**Band gap and ionisation energy for a set of single layers**

For 14 single layers I computed the band gap and ionisation energy with HSE06 in the unnamed plane-wave code, and the results are collected in the table below. These calculations start from structures that had already been relaxed with PBEsol.

| crystal | band gap (eV) | ionisation energy (eV) |
|---|---|---|
| PdPtBr2Cl2 | 2.6 | 7.126 |
| CdNiCl4 | 4.4 | 8.376 |
| MnPO3 | 4.4 | 8.187 |
| ZrSe2 | 1.0 | 6.042 |
| MgNiCl4 | 4.4 | 8.354 |
| CuCl2 | 2.5 | 7.886 |
| Li3ScGa2S6 | 3.6 | 7.628 |
| Sc2SnTe4 | 0.9 | 5.343 |
| SnSe2 | 1.4 | 6.482 |
| SnS2 | 2.5 | 7.373 |
| CrClO | 3.5 | 7.532 |
| SbBrO | 2.4 | 6.968 |
| SnO2 | 4.4 | 9.599 |
| AlInSe2 | 2.3 | 5.787 |

On the whole, a larger band gap goes along with a higher ionisation energy in this set. One pair that goes against the trend is CrClO and CuCl2. The band gap is 3.5 eV for CrClO and 2.5 eV for CuCl2, while the ionisation energy is 7.532 eV and 7.886 eV, so the ionisation energy of CrClO is lower despite its larger band gap. Averaged over the 3 entries that contain selenium, the band gap is 1.6 eV, while the remaining crystals average 3.2 eV.